The following values of the volumes per atom refer to 7 crystals with the rock-salt structure that contain silicon and were obtained from PBE calculations performed with the unnamed plane-wave code. The mean atomic mass is included for reference. It is derived from the composition, not calculated. With PBE, the calculated volume is usually a little larger than the measured one, which makes the density slightly too low.

```
crystal	mean atomic mass (u)	volume per atom (Å³)
SiC	20.05	8.334
FeSi	41.97	13.098
NiSi	43.39	13.322
SiGe	50.36	17.953
SiSn	73.40	22.585
TaSi	104.52	17.061
PtSi	111.58	16.095
```

In general, a larger volume per atom goes together with a higher mean atomic mass in this set, although the relation is not strict. SiGe and PtSi illustrate that the relation is not strict: SiGe has the larger volume per atom of the two (17.953 Å³ against 16.095 Å³), yet the lower mean atomic mass (50.36 u against 111.58 u).